For 7 arsenic-doped crystals that contain silicon, the substitution energy, density of states near the Fermi level and change in volume per atom were calculated with r2SCAN+rVV10, using the unnamed plane-wave code, and the results are collected in the following table.

| crystal | crystal structure | defect | substitution energy (eV) | DOS within 0.4 eV of the Fermi level (states/eV per atom) | change in volume (%) |
|---|---|---|---|---|---|
| MnCo2Si | Heusler | As-doped, cell of 32 atoms | 1.1 | 0.29 | 0.9 |
| HfNi2Si2 | I4/mmm | As-doped, cell of 45 atoms | 0.6 | 0.49 | 0.4 |
| AlCo2Si2 | P-3m1 | As-doped, cell of 45 atoms | 1.0 | 0.30 | 0.6 |
| CoSi2 | fluorite | As-doped, cell of 24 atoms | 2.7 | 0.21 | 4.2 |
| Cr3Si | Pm-3n | As-doped, cell of 32 atoms | 0.9 | 0.66 | 0.5 |
| LaNi2SiSn | I4mm | As-doped, cell of 25 atoms | -0.5 | 0.66 | 0.4 |
| Ta2Si | I4/mcm | As-doped, cell of 24 atoms | 0.9 | 0.55 | 0.5 |

For the 3 crystals that contain cobalt, the density of states near the Fermi level averages 0.27 states/eV per atom. The remaining crystals average 0.59 states/eV per atom. As a rule, though not without exceptions, the density of states near the Fermi level is lower for those crystals whose substitution energy is higher. An exception to this is found in As-doped Cr3Si and As-doped HfNi2Si2. The substitution energy of As-doped Cr3Si is higher (0.9 eV against 0.6 eV), yet its density of states near the Fermi level is higher, at 0.66 states/eV per atom compared with 0.49 states/eV per atom.